Band gap and volume per atom in crystals of three elements

The table below lists the band gap and volume per atom of 13 crystals of three elements, all calculated with WC in GPAW.

```
crystal                    band gap (eV)  volume per atom (Å³)
Mg4SiGe (P4/mmm)                    0.00                 21.33
HfNbGe4 (F222)                      0.00                 16.64
Ga2TeS (R-3m)                       0.00                 20.93
Ti2NiW (P4/mmm)                     0.00                 14.44
NbNiSi (half-Heusler)               0.00                 14.81
Si3Ge2C3 (Fmm2)                     0.43                 13.23
KInSe2 (P-4m2)                      0.81                 34.18
CaCo2O4 (spinel)                    0.96                 10.63
AlAgSe2 (I-42d)                     1.04                 24.11
PbTiO3 (cubic perovskite)           1.56                 12.08
CsNbO3 (P4mm)                       1.64                 17.57
Sr3SeS2 (P-3m1)                     2.14                 27.70
MgZnS2 (P-4m2)                      2.52                 20.85
```

Of all the entries, CaCo2O4 shows the smallest volume per atom and KInSe2 the largest, with values of 10.63 Å³ and 34.18 Å³ respectively. For the crystals listed, the volume per atom and the band gap appear to vary independently of each other.

Of the crystals listed, 3 contain selenium. Their mean volume per atom is 28.66 Å³, while the mean for all others is 16.25 Å³. Little separates Ga2TeS and MgZnS2 in volume per atom (20.93 Å³ and 20.85 Å³), but their band gap clearly differs, at 0.00 eV and 2.52 eV respectively.